# Point defects in crystals that contain selenium: substitution energy and maximum gap near the Fermi level

None of the values below were measured. The substitution energy and maximum gap near the Fermi level of these 11 point defects in crystals that contain selenium were calculated with PBEsol in Quantum ESPRESSO 7.5.

```
crystal     crystal structure                             defect  substitution energy (eV)  max. gap near the Fermi level (eV)
ZnCd6Se3S4                R3m          P-doped, cell of 42 atoms                       2.3                                0.48
Cd2SeS                   P3m1         Zn-doped, cell of 32 atoms                      −0.3                                0.65
Mn2SeS                   R-3m          P-doped, cell of 28 atoms                       0.8                                0.26
Zn4CdSe4S                 R3m         Ga-doped, cell of 30 atoms                       1.1                                0.29
SnSe2                       –  Zr-doped, sheet, cell of 36 atoms                      −2.3                                0.51
ZnSe2                    Pa-3         Br-doped, cell of 24 atoms                       0.2                                0.43
SnPb4Se5                 R-3m         In-doped, cell of 30 atoms                       0.4                                0.31
VCu3Se4                 P-43m         Pb-doped, cell of 32 atoms                       1.8                                0.59
Mg4Te2SeS                Amm2         Br-doped, cell of 32 atoms                       1.4                                1.62
Cs2CdSe2O6               R-3m         Al-doped, cell of 44 atoms                      −1.5                                3.60
MgZnSe2                 I-42d         Sb-doped, cell of 32 atoms                       4.0                                0.70
```

Whatever connection there may be between maximum gap near the Fermi level and substitution energy, it does not show up in these numbers. Al-doped Cs2CdSe2O6 tops the list for maximum gap near the Fermi level with 3.60 eV, while P-doped Mn2SeS comes last with 0.26 eV.

Energies of the defects, all neutral, are given for atoms exchanged with the pure elements.